Computed Young's modulus and minimum optical phonon frequency of crystals of space group Pm

I computed Young's modulus and minimum optical phonon frequency for 15 crystals of space group Pm with MACE-MPA-0, using MACE 0.3.16. The results are in the table.

```
crystal	Young's modulus (GPa)	min. optical phonon at Γ (cm⁻¹)
La2LuAlO6	97	59.4
HfSi5N8	201	74.3
HfTiMo2N2	228	85.7
Nb3NiSi4	193	104.6
NiAg2PtSi4	70	28.4
Ni3PdSi4	182	117.2
Ni7PdSi8	186	106.4
HfTiNi2Si4	154	55.8
Zr4HfTiN6	338	100.4
CoPt3Ge4	144	53.8
InBAsP	61	52.0
Ni3Ag3Sn2	63	52.1
Si4Sn3C	70	57.0
TaNbV2O10	127	53.8
Hf2TiNiSi4	145	85.8
```

Crystals with a higher minimum optical phonon frequency mostly have a higher Young's modulus too. Ni3PdSi4 and HfTiMo2N2 go against this. Ni3PdSi4 has the higher minimum optical phonon frequency (117.2 cm⁻¹ against 85.7 cm⁻¹), yet its Young's modulus is lower: 182 GPa against 228 GPa. Of all entries, Ni3PdSi4 has the highest minimum optical phonon frequency (117.2 cm⁻¹) and NiAg2PtSi4 the lowest (28.4 cm⁻¹). Calculations of this kind do not show whether all of these crystals can be made. Some exist only on paper.